## Band gaps across crystals that contain phosphorus

Here are 7 crystals that contain phosphorus. We calculated their band gaps with HSE12, using VASP 6.6.1. Structures first, then these numbers. The structures were relaxed with r2SCAN. One column doesn't come from the calculations: the mean atomic mass. You get that from the formula.

| crystal | band gap (eV) | mean atomic mass (u) |
|---|---|---|
| AlP (NiAs type) | 0.000 | 28.98 |
| BaBe2P2 (I4/mmm) | 1.075 | 43.46 |
| InP (rock salt) | 0.000 | 72.90 |
| Al2BP3 (I-4m2) | 1.915 | 26.28 |
| Ga2BP3 (I-4m2) | 1.701 | 40.53 |
| In2BP3 (I-4m2) | 1.314 | 55.56 |
| NaLi2P (Heusler) | 2.353 | 16.96 |

Take Al2BP3 1.915 eV, Ga2BP3 1.701 eV, In2BP3 1.314 eV. One element swaps for the next one down the group. The band gap falls each time. The band gap and the mean atomic mass mostly pull in opposite directions. The crystals with the larger band gap tend to have the lower mean atomic mass. Here's an exception. The band gap of In2BP3, 1.314 eV, is larger than the 0.000 eV of AlP. Even so, the mean atomic mass of In2BP3 is higher: 55.56 u, where AlP has 28.98 u. Split the table. The 3 crystals that contain boron have a mean band gap of 1.643 eV. The others have 0.857 eV.